### Table of minimum direct gap and mean nearest-neighbour distance for sheets that contain selenium

The table holds calculated minimum direct gap and mean nearest-neighbour distance. It covers 18 sheets that contain selenium. The method is PBE+D3(BJ), and the program is the unnamed code.

```
crystal                                 form  minimum direct gap (eV)  mean nearest-neighbour distance (Å)
Pt4Se7S                             2 layers                     0.42                                2.480
AlGa2In3Se3S3                       2 layers                     1.18                                2.491
Hg3AsSe3SI                          2 layers                     1.25                                2.525
As2Se3                          single layer                     0.93                                2.525
GaIn2Se3                        single layer                     1.82                                2.530
PtSnSe4                             2 layers                     0.73                                2.560
Hf3Se2S4                            2 layers                     0.84                                2.563
Hf4Se3S5                            3 layers                     0.71                                2.568
GaInSe2           parallel, Se over a hollow                     1.09                                2.571
HfSeS                               5 layers                     1.51                                2.584
GeSn2Se5S                           3 layers                     0.34                                2.604
Hf3Se5S                             2 layers                     0.65                                2.624
Sn4Se5S3                            3 layers                     0.83                                2.651
InSe           turned 180°, Se over a hollow                     1.06                                2.662
HfSe2          parallel, Se over a deeper Se                     1.41                                2.673
Zr2HfSe6                            3 layers                     1.05                                2.674
Sb2Se3                              3 layers                     0.86                                2.678
Bi4SeS5                             3 layers                     0.43                                2.785
```

The minimum direct gap ranges from 0.34 eV for GeSn2Se5S to 1.82 eV for GaIn2Se3. Sorting by mean nearest-neighbour distance gives no clear order in minimum direct gap. Pt4Se7S and AlGa2In3Se3S3 share almost the same mean nearest-neighbour distance: 2.480 Å against 2.491 Å. Their minimum direct gap differs clearly: 0.42 eV against 1.18 eV. For the 3 crystals that contain gallium, the minimum direct gap averages 1.36 eV. For all others it averages 0.87 eV.